**Results for films with (11-20) faces: ionisation energy and minimum direct gap**

This table holds ionisation energy and minimum direct gap for 11 films with (11-20) faces. The values come from PW91 calculations run in GPAW 26.7.0. Before these calculations, the structures were relaxed with PBE.

<table>
<tr><th>crystal</th><th>crystal structure</th><th>film</th><th>ionisation energy (eV)</th><th>minimum direct gap (eV)</th></tr>
<tr><td>AlInCu2O4(11-20)</td><td>P-3m1</td><td>7.8 Å</td><td>4.6</td><td>0.291</td></tr>
<tr><td>GaInSb2(11-20)</td><td>R3m</td><td>11.4 Å</td><td>4.6</td><td>0.458</td></tr>
<tr><td>ZrCdSeC(11-20)</td><td>P3m1</td><td>8.0 Å</td><td>4.7</td><td>1.099</td></tr>
<tr><td>GaInSbAs(11-20)</td><td>P3m1</td><td>8.7 Å</td><td>4.8</td><td>0.943</td></tr>
<tr><td>Al4Ga6Sb5As5(11-20)</td><td>–</td><td>9 Å, As at the surface</td><td>4.8</td><td>0.871</td></tr>
<tr><td>CdSiAs2(11-20)</td><td>–</td><td>8 Å, As at the surface</td><td>4.8</td><td>0.513</td></tr>
<tr><td>Al4Ga6Sb5P5(11-20)</td><td>–</td><td>9 Å, P at the surface</td><td>4.9</td><td>0.640</td></tr>
<tr><td>MgZnSe2(11-20)</td><td>P3m1</td><td>6.2 Å</td><td>6.1</td><td>2.453</td></tr>
<tr><td>GaInS3(11-20)</td><td>R3c</td><td>9.7 Å</td><td>6.3</td><td>0.915</td></tr>
<tr><td>Mg2SeS(11-20)</td><td>P3m1</td><td>8.3 Å</td><td>6.4</td><td>3.096</td></tr>
<tr><td>Li2TaSbO6(11-20)</td><td>R-3</td><td>10.4 Å</td><td>7.1</td><td>2.139</td></tr>
</table>

The minimum direct gap and the ionisation energy tend to rise together: a larger minimum direct gap usually comes with a higher ionisation energy. ZrCdSeC(11-20) and Al4Ga6Sb5P5(11-20) go against this. The minimum direct gap is 1.099 eV for ZrCdSeC(11-20) and 0.640 eV for Al4Ga6Sb5P5(11-20), while the ionisation energy is 4.7 eV for ZrCdSeC(11-20) and 4.9 eV for Al4Ga6Sb5P5(11-20), so ZrCdSeC(11-20) has the lower ionisation energy despite its larger minimum direct gap. For the 3 crystals that contain aluminium, the mean ionisation energy is 4.8 eV. For all other crystals it is 5.6 eV.